**Crystals of space group R32 and their calculated Poisson's ratio, bulk modulus and Young's modulus**

We consider 6 crystals of space group R32. Their Poisson's ratio, bulk modulus and Young's modulus were calculated at the r2SCAN level with VASP and are listed in the table.

| crystal | Poisson's ratio | bulk modulus (GPa) | Young's modulus (GPa) |
|---|---|---|---|
| W3P2N | 0.3269 | 281 | 292 |
| TaW2N3 | 0.2820 | 395 | 517 |
| Mo3P2C | 0.2649 | 259 | 365 |
| Mo3PC2 | 0.2419 | 295 | 457 |
| Ta2VN3 | 0.2158 | 354 | 604 |
| TaV2N3 | 0.2117 | 358 | 619 |

A higher Poisson's ratio is mostly accompanied by a lower Young's modulus in this set, though not in every case. An example that departs from the trend is TaW2N3. Its Poisson's ratio of 0.2820 lies above the 0.2649 of Mo3P2C, yet its Young's modulus is higher: 517 GPa against 365 GPa. Taking only the 3 crystals that contain tantalum, the mean Young's modulus comes to 580 GPa. Over all other entries it is 371 GPa. The Young's modulus ranges from 292 GPa for W3P2N to 619 GPa for TaV2N3.